**Crystals that contain oxygen: calculated maximum atomic spin moments**

I calculated maximum atomic spin moments for 8 crystals that contain oxygen with LDA, using Quantum ESPRESSO. The results are collected in the table below. All structures used here had first been relaxed with r2SCAN. The column with the mean atomic mass comes from the formulas, not from the calculations.

```
crystal	structure	max. spin moment of an atom (μB)	mean atomic mass (u)
AlFeO3	R3c	3.666	26.16
VO2	P2_1/c	0.784	27.65
Ti2NbMoO8	C222	1.105	34.38
BaSrMn2O6	P-6m2	2.349	43.08
ZnGa2In2CuO8	Pm	0.602	44.71
SrRuO3	I4/mcm	0.611	47.34
IrRu2MoO8	Pm	0.120	51.53
Li3PdOs3O8	R-3m	0.650	55.06
```

The largest maximum atomic spin moment in the table belongs to AlFeO3 (3.666 μB), the smallest to IrRu2MoO8 (0.120 μB). Crystals with a larger maximum atomic spin moment mostly have a lower mean atomic mass. This does not hold for BaSrMn2O6 and VO2. Although BaSrMn2O6 has the larger maximum atomic spin moment (2.349 μB against 0.784 μB), its mean atomic mass of 43.08 u is higher than that of VO2, 27.65 u.